### Volume per atom, band gap and formation energy of crystals that contain selenium

For 12 crystals that contain selenium, the volume per atom, band gap and formation energy were calculated with PBEsol+D3, using SIESTA. The results are given in the following table. Unlike the other columns, the mean atomic mass was derived from the formula of each crystal rather than calculated.

\begin{tabular}{lrrrrr}
\hline
crystal & structure & volume per atom (Å³) & band gap (eV) & mean atomic mass (u) & formation energy (eV/atom) \\
\hline
GaAuTeSe & I2\_12\_12\_1 & 26.687 & 0.0 & 118.32 & -0.1124 \\
GaAgTeSe & I2\_12\_12\_1 & 26.729 & 0.4 & 96.04 & -0.2648 \\
GaAg2BTe3Se & P1 & 24.740 & 1.0 & 94.76 & -0.0317 \\
ZnSnSe2 & R3m & 25.885 & 0.2 & 85.51 & -0.3443 \\
GaCuTeSe & I2\_12\_12\_1 & 24.079 & 0.3 & 84.96 & -0.2492 \\
Cd5HgSeS5 & P31m & 24.849 & 1.0 & 83.49 & -0.6234 \\
Na4Ag4Te2SeS & I4mm & 21.935 & 0.2 & 74.14 & -0.5778 \\
Cu2HgSiSe2S2 & Fmm2 & 20.305 & 0.6 & 72.23 & -0.3511 \\
Cs3KNa4Se4 & P-43m & 36.529 & 1.6 & 70.47 & -1.0769 \\
Ga4Se3S & P3m1 & 22.970 & 0.9 & 68.48 & -0.6414 \\
CdCu2SiSe2S2 & Fmm2 & 20.095 & 0.9 & 61.21 & -0.4468 \\
Mg5ZnSe6 & Cmmm & 19.776 & 0.9 & 55.06 & -1.2065 \\
\hline
\end{tabular}

The formation energy ranged from -1.2065 eV/atom for Mg5ZnSe6 to -0.0317 eV/atom for GaAg2BTe3Se. On the whole, the mean atomic mass increased with the formation energy, so that crystals with a higher formation energy mostly had a higher mean atomic mass.

This did not hold for Cu2HgSiSe2S2 and Cd5HgSeS5. The formation energy of Cu2HgSiSe2S2, -0.3511 eV/atom, exceeded that of Cd5HgSeS5, -0.6234 eV/atom, but the mean atomic mass of Cu2HgSiSe2S2 was lower, at 72.23 u against 83.49 u. A further exception was CdCu2SiSe2S2, which had a higher formation energy than Cs3KNa4Se4 (-0.4468 eV/atom against -1.0769 eV/atom), yet its mean atomic mass of 61.21 u was lower than that of Cs3KNa4Se4, at 70.47 u. Among the crystals in the table, 5 contain tellurium. Their mean formation energy was -0.2472 eV/atom, while that of the others was -0.6701 eV/atom.